# Minimum optical phonon frequency and lattice parameter a across crystals of space group Cmm2

The table below has 10 crystals of space group Cmm2 in it. The columns are minimum optical phonon frequency and lattice parameter a. None of it is measured. It all comes from SevenNet-0+D3(BJ) runs in SevenNet 0.13.0.

| crystal | min. optical phonon at Γ (cm⁻¹) | a (Å) |
|---|---|---|
| ZrSi2GeO8 | 80 | 6.154 |
| Ti2SiSnO8 | 79 | 6.436 |
| Sc2ZnSe2S2 | 69 | 7.908 |
| Ba3Ti2SnO9 | 87 | 5.711 |
| Ba3HfTi2O9 | 86 | 5.720 |
| ZnIn2Se2S2 | 53 | 7.968 |
| ZnGa2Se2S2 | 71 | 7.468 |
| ZnAl2Se2S2 | 85 | 7.376 |
| ZrHfTi2Se8 | −29 | 8.824 |
| Zn2CdHgTe2Se2 | 29 | 8.491 |

Now compare the lattice parameter a with the minimum optical phonon frequency. A larger lattice parameter a mostly comes with a lower minimum optical phonon frequency. The trend isn't perfect. Compare ZnAl2Se2S2 with ZrSi2GeO8. Lattice parameter a: 7.376 Å and 6.154 Å. Minimum optical phonon frequency: 85 cm⁻¹ and 80 cm⁻¹. So ZnAl2Se2S2 has the larger lattice parameter a, but its minimum optical phonon frequency is higher. Look at ZnAl2Se2S2 85 cm⁻¹, ZnGa2Se2S2 71 cm⁻¹, ZnIn2Se2S2 53 cm⁻¹. One element walking down its group. The minimum optical phonon frequency keeps going down. The table lists phonon frequencies. A negative number in it is really an imaginary frequency. And an imaginary frequency means the structure isn't stable in this form.